The table lists the elastic constant C44, Poisson's ratio and bulk modulus of 9 crystals of space group P4mm that contain oxygen. All values were calculated with PET-OMat-S in UPET 0.3.1.

```
crystal     C44 (GPa)  Poisson's ratio  bulk modulus (GPa)
ReMoO6           62.2           0.2712               161.3
Ba2HfTiO6        93.5           0.2320               137.6
Ba2ZrTiO6        87.2           0.2375               131.8
Ba2TiSnO6        91.3           0.2298               125.0
CrTeO6            5.6           0.3423               121.6
NbRuMo2O10       43.6           0.2957               109.8
KTaSO2           30.7           0.2529                65.7
TiNbMo2O10       35.9           0.2538                61.3
KSbSO2           25.9           0.2632                54.7
```

As a tendency, the elastic constant C44 is higher in crystals whose bulk modulus is higher. This does not hold for every pair. Compare CrTeO6 with TiNbMo2O10. The bulk modulus is higher for CrTeO6 (121.6 GPa) than for TiNbMo2O10 (61.3 GPa). Still, the elastic constant C44 of CrTeO6 is lower, at 5.6 GPa against 35.9 GPa. The bulk modulus ranges from 54.7 GPa for KSbSO2 to 161.3 GPa for ReMoO6. If only the 3 crystals that contain barium are counted, the mean bulk modulus is 131.5 GPa. The other crystals give a mean of 95.7 GPa.